# Substitution energy, maximum atomic spin moment and maximum gap near the Fermi level of germanium-doped crystals

The table that follows gathers 12 germanium-doped crystals together with their substitution energy, maximum atomic spin moment and maximum gap near the Fermi level. The values are not measured but calculated, with PBEsol as implemented in the unnamed plane-wave code.

```
crystal	crystal structure	defect	substitution energy (eV)	max. spin moment of an atom (μB)	max. gap near the Fermi level (eV)
K5CuSb2	R-3m	Ge-doped, +1.2% biaxial strain in the (0001) plane, cell of 32 atoms	1.837	0.11	0.3
AlN	wurtzite	Ge-doped, +2.4% biaxial strain in the (0001) plane, cell of 48 atoms	7.588	0.16	1.8
CaO	rock salt	Ge-doped, cell of 54 atoms	10.267	0.79	1.5
LaSc2RuO6	R3	Ge-doped, cell of 40 atoms	-2.431	0.40	1.4
BaLiP	P-62m	Ge-doped, cell of 27 atoms	1.817	0.20	0.7
InBiO3	R3c	Ge-doped, cell of 40 atoms	1.021	0.19	1.7
LaAsO4	I4_1/a	Ge-doped, cell of 24 atoms	1.155	0.14	4.0
Ta2O5	C2/c	Ge-doped, cell of 28 atoms	6.722	0.31	3.0
Nb2O5	C2/c	Ge-doped, cell of 28 atoms	6.052	0.34	1.8
LaNbO4	I4_1/a	Ge-doped, cell of 48 atoms	5.835	0.10	4.0
InBiS3	–	Ge-doped, sheet, cell of 35 atoms	1.198	0.17	0.6
MgAl2O4	spinel	Ge-doped, cell of 56 atoms	5.768	0.25	3.5
```

The maximum atomic spin moment ranges from 0.10 μB for Ge-doped LaNbO4 to 0.79 μB for Ge-doped CaO. Between maximum atomic spin moment and substitution energy the table shows no evident connection.

Each defect is taken as neutral, and atoms are exchanged with the pure elements when computing its energy.